# Calculated minimum direct gap and effective hole mass for crystals that contain antimony

With PBE in Quantum ESPRESSO, the minimum direct gap and effective hole mass were calculated for 11 crystals that contain antimony. The results are listed in the table. A separate method, PBEsol, was used earlier to relax the structures. The column of mean atomic mass comes from the formula, not from the calculations.

| crystal | structure | minimum direct gap (eV) | mean atomic mass (u) | hole mass (mₑ) |
|---|---|---|---|---|
| Al2In2Sb3As | Pmm2 | 0.4 | 90.48 | 0.078 |
| InAlSb2 | P-4m2 | 0.5 | 96.33 | 0.085 |
| Ga5SbAs2P2 | I-4m2 | 0.5 | 68.22 | 0.110 |
| AlIn2SbP2 | Imm2 | 0.3 | 73.39 | 0.112 |
| AlGaSbAs | R3m | 0.4 | 73.35 | 0.116 |
| Al2InSb3 | P3m1 | 0.7 | 89.01 | 0.118 |
| BiSbTe3 | Pnma | 0.4 | 142.71 | 0.169 |
| Al3Sb2As | P3m1 | 0.4 | 66.56 | 0.185 |
| CaLiSb | P4/nmm | 0.8 | 56.26 | 0.274 |
| ScPb2SbO6 | P4/mmm | 2.3 | 67.71 | 0.610 |
| SrSb2O6 | P-31m | 3.4 | 47.46 | 3.696 |

At the top of the range in effective hole mass stands SrSb2O6, with 3.696 mₑ. At the bottom stands Al2In2Sb3As, with 0.078 mₑ. Crystals with a higher mean atomic mass mostly have a smaller effective hole mass. This is a tendency, not a strict rule. One exception is BiSbTe3 compared with Ga5SbAs2P2: BiSbTe3 has the higher mean atomic mass of the two (142.71 u against 68.22 u), yet its effective hole mass is larger (0.169 mₑ against 0.110 mₑ).